This table holds calculated effective hole mass, minimum direct gap and effective electron mass for 7 crystals that contain chlorine. The method was PBE, run in ABINIT. Structural relaxation was done first, with PBEsol, not with the method used for the values here. Unlike the other values, the mean atomic mass is simply worked out from the formula.

```
crystal,structure,mean atomic mass (u),hole mass (mₑ),minimum direct gap (eV),electron mass (mₑ)
Li5AgCl6,P-3m1,30,3.51,3.6,0.75
CsKPb2Cl6,P4/mmm,80,0.19,2.0,0.27
CsInCl4,P4_2/nmc,65,5.10,3.8,0.61
LuCuNCl,P3m1,72,1.96,2.1,0.46
Ca3PCl3,Pm-3m,37,0.43,1.7,0.44
CuAgCl2,P-4m2,61,0.69,0.4,0.20
Cs2LiGaCl6,R-3m,56,1.66,3.1,0.81
```

The largest minimum direct gap belongs to CsInCl4, with 3.8 eV. The smallest minimum direct gap belongs to CuAgCl2, with 0.4 eV. Crystals with a larger minimum direct gap tend to have a larger effective electron mass as well. The rule is not strict. CsInCl4 is an exception. Its minimum direct gap is larger than that of Cs2LiGaCl6 (3.8 eV against 3.1 eV). Yet its effective electron mass is smaller: 0.61 mₑ against 0.81 mₑ. Split the table in two. The 3 crystals that contain caesium have a mean minimum direct gap of 3.0 eV. The others have a mean of 1.9 eV.